**Calculated elastic constant C44 and elastic constant C33 of crystals that contain magnesium**

We calculated the elastic constant C44 and elastic constant C33 of 10 crystals that contain magnesium with rev-vdW-DF2, using VASP, and collected the results in the table.

```
crystal      structure  C44 (GPa)  C33 (GPa)
MgC2            rutile         14        113
MgPb2S3          P-3m1         46        105
Mg2Al2Te2S3      P-3m1         14         53
Mg2Ga2Te2S3      P-3m1         15         51
Mg2In2Te2S3      P-3m1         13         50
MgCl2        CdI2 type          5         25
MgZn3I8          P-3m1          5         25
Mg3ZnI8          P-3m1          6         23
MgI2         CdI2 type          6         23
MgZnCl4          P-4m2         10         17
```

The highest elastic constant C33 in the table belongs to MgC2 (113 GPa), the lowest to MgZnCl4 (17 GPa). Crystals with a higher elastic constant C44 mostly have a higher elastic constant C33 as well. One pair that goes against it is MgZnCl4 (elastic constant C44 10 GPa, elastic constant C33 17 GPa) and MgCl2 (elastic constant C44 5 GPa, elastic constant C33 25 GPa). MgZnCl4 has the higher elastic constant C44, yet its elastic constant C33 is lower. A series in which one element moves down its group shows the elastic constant C33 decreasing at every step: Mg2Al2Te2S3 53 GPa, Mg2Ga2Te2S3 51 GPa, Mg2In2Te2S3 50 GPa.

Calculations like these do not tell us whether all of these crystals can be made. Some of them exist only on paper.